Calculated elastic constant C13, volume per atom, Debye temperature and longitudinal speed of sound of crystals of space group P6_3mc

The elastic constant C13, volume per atom, Debye temperature and longitudinal speed of sound of 10 crystals of space group P6_3mc appear in the table that follows. They come from calculations with PET-OMat-S, carried out in UPET 0.3.1.

```
crystal    C13 (GPa)  volume per atom (Å³)  elastic Debye temperature (K)  longitudinal speed of sound (km/s)
Ti2AlMoC2        106                  12.5                          688.0                                8.03
FeBC              -1                   7.8                          746.5                                7.37
TiAlWC           100                  13.5                          509.8                                6.23
Na6MnO4           33                  14.2                          376.7                                5.29
VSbC2             67                  14.3                          356.4                                5.28
AlGaInAs3         27                  25.6                          293.3                                4.61
La4CdS6O          41                  22.8                          269.0                                4.43
ScGaAu            63                  18.7                          261.1                                4.00
ZnHgSe2           31                  27.1                          189.9                                3.34
CdPbSe2           17                  31.6                          110.4                                2.50
```

As a general tendency, where the Debye temperature is higher, the volume per atom is smaller. This does not hold for every pair. Although the Debye temperature of AlGaInAs3 (293.3 K) is higher than that of ScGaAu (261.1 K), the volume per atom of AlGaInAs3 is larger: 25.6 Å³ against 18.7 Å³. Averaged over the 4 crystals that contain carbon, the volume per atom comes to 12.0 Å³, compared with 23.3 Å³ for the rest.